The following 6 crystals of space group R-3m that contain fluorine were calculated with CHGNet 0.3.0+D3(BJ), using the chgnet package. For each crystal the table shows the volume per atom, density and lattice parameter c.

| crystal | volume per atom (Å³) | density (g/cm³) | c (Å) |
|---|---|---|---|
| CsNaF2 | 19.31 | 4.169 | 18.81 |
| RbNaF2 | 17.05 | 3.566 | 18.16 |
| LaOF | 15.83 | 6.082 | 20.25 |
| KNaF2 | 15.68 | 2.650 | 17.57 |
| NdOF | 14.93 | 6.644 | 19.77 |
| GdOF | 13.92 | 7.643 | 19.44 |

The lattice parameter c is largest for LaOF (20.25 Å) and smallest for KNaF2 (17.57 Å). The density and the lattice parameter c tend to go together in this table: a higher density usually comes with a larger lattice parameter c.

The trend does not hold for GdOF and LaOF. The density is 7.643 g/cm³ for GdOF and 6.082 g/cm³ for LaOF, while the lattice parameter c is 19.44 Å and 20.25 Å respectively, so the lattice parameter c of GdOF is smaller. The series KNaF2 17.57 Å, RbNaF2 18.16 Å, CsNaF2 18.81 Å replaces one element by the next one down its group each time. The lattice parameter c goes up at each step.